### Exercise: elastic constant C44, bulk modulus and elastic constant C33 of crystals that contain antimony

The table lists 8 crystals that contain antimony together with their elastic constant C44, bulk modulus and elastic constant C33. All values were calculated with MACE-MPA-0 in MACE.

| crystal | C44 (GPa) | bulk modulus (GPa) | C33 (GPa) |
|---|---|---|---|
| NaLiFe2Sb2 (P4mm) | 8.09 | 37.74 | 49.28 |
| Mg4InSb (R-3m) | 14.68 | 39.28 | 58.48 |
| SrLi3AuSb2 (R3m) | 8.23 | 42.69 | 88.99 |
| AlIn2Sb3 (P3m1) | 16.01 | 42.73 | 80.42 |
| Mn2Cu2SbAs (P4mm) | 3.13 | 55.30 | 117.54 |
| PbSb2O6 (P-31m) | 34.21 | 87.96 | 96.76 |
| LaZn2SbO6 (R-3) | 41.10 | 126.89 | 170.66 |
| Ni6PbSb (P4/mmm) | 78.26 | 152.70 | 226.32 |

Next we compare the bulk modulus with the elastic constant C33. Crystals with a higher bulk modulus mostly have a higher elastic constant C33 as well. AlIn2Sb3 and SrLi3AuSb2 run against this tendency. Although AlIn2Sb3 has the higher bulk modulus (42.73 GPa, compared with 42.69 GPa for SrLi3AuSb2), its elastic constant C33 of 80.42 GPa is lower than the 88.99 GPa of SrLi3AuSb2. For Ni6PbSb the elastic constant C33 is 226.32 GPa, the highest value in the table. For NaLiFe2Sb2 it is 49.28 GPa, the lowest value.